### Table of density, mean nearest-neighbour distance, formation energy and band gap for crystals of space group P1 that contain nitrogen

The data set covers 10 crystals of space group P1 that contain nitrogen. For each crystal it gives density, mean nearest-neighbour distance, formation energy and band gap, calculated with r2SCAN using the unnamed code.

```
crystal       density (g/cm³)  mean nearest-neighbour distance (Å)  formation energy (eV/atom)  band gap (eV)
Ta5NbC2N                 14.0                                2.167                     −0.8004          0.000
Ga3In2AsN4                6.4                                2.050                     −0.2725          0.588
YGa9In2N12                6.1                                1.964                     −0.5774          1.712
AlIn5SbAs3N2              5.8                                2.293                     −0.1926          0.000
In4As2PN                  5.6                                2.387                     −0.1946          0.000
AlIn5SbAs3PN              5.4                                2.372                     −0.2802          0.000
Al2GaInN4                 5.2                                1.929                     −0.9464          2.106
Y2Al2GaInN6               5.1                                1.982                     −1.2044          2.813
YSc2Al2InN6               4.4                                1.978                     −1.4657          2.917
Si3GeN4O2                 3.3                                1.677                     −1.5352          4.889
```

Crystals with a larger mean nearest-neighbour distance mostly have a smaller band gap. Compare Y2Al2GaInN6 with YGa9In2N12. The mean nearest-neighbour distance of Y2Al2GaInN6, 1.982 Å, is larger than the 1.964 Å of YGa9In2N12. The band gap of Y2Al2GaInN6, 2.813 eV, is larger than the 1.712 eV of YGa9In2N12. This goes against the tendency. YSc2Al2InN6 and Al2GaInN4 are a further exception. YSc2Al2InN6 has the larger mean nearest-neighbour distance, at 1.978 Å against 1.929 Å. Its band gap is still larger, at 2.917 eV against 2.106 eV.